## Calculated Poisson's ratio and transverse speed of sound of crystals that contain lead

I calculated the Poisson's ratio and transverse speed of sound of 8 crystals that contain lead with SevenNet-l3i5+D3(BJ), using SevenNet, and the values are collected below.

```
crystal       structure  Poisson's ratio  transverse speed of sound (km/s)
NbRhPb     half-Heusler             0.47                              0.91
Na2PbO2      P2_12_12_1             0.20                              1.75
ScVPb2O6           Amm2             0.35                              1.94
Si2GePbO8            C2             0.15                              2.07
LiPbBO4             I-4             0.31                              2.28
ScTaPb2O6          Amm2             0.31                              2.34
ScNbPb2O6          Amm2             0.32                              2.39
GePbO4             Cmmm             0.31                              2.91
```

Across these crystals, the transverse speed of sound shows no clear dependence on the Poisson's ratio. I see a steady fall in the Poisson's ratio along ScVPb2O6 0.35, ScNbPb2O6 0.32, ScTaPb2O6 0.31, a series in which one element moves down its group. The highest Poisson's ratio I found is that of NbRhPb (0.47). The lowest Poisson's ratio is that of Si2GePbO8 (0.15).

The calculations say nothing about whether each of these crystals can actually be made. Some are known only on paper.